For 15 single layers that contain iodine, the table reports the minimum direct gap and electron affinity. All entries come from HSE06 calculations that we run in VASP 6.6.1. Before computing these values, we optimize the structures with PBEsol.

```
crystal	minimum direct gap (eV)	electron affinity (eV)
NbSI2	1.298	4.576
NbI2O	1.975	4.018
HgI2	2.891	3.932
Sb2PICl2	1.652	3.867
SbAsI6	2.806	3.766
ZnGeI4	2.758	3.604
SnI2	3.060	3.555
PbI2	3.652	3.546
CdGeI4	3.163	3.475
ScSbI6	3.092	3.446
CdI2	3.740	3.439
GeI2	3.196	3.417
MgGeI4	3.299	3.057
MgI2	5.128	2.416
CaI2	5.684	2.364
```

The minimum direct gap and the electron affinity run in opposite directions: where the minimum direct gap is larger, the electron affinity is usually smaller. Compared with ZnGeI4, HgI2 has a larger minimum direct gap (2.891 eV against 2.758 eV), yet a larger electron affinity (3.932 eV against 3.604 eV), contrary to the trend.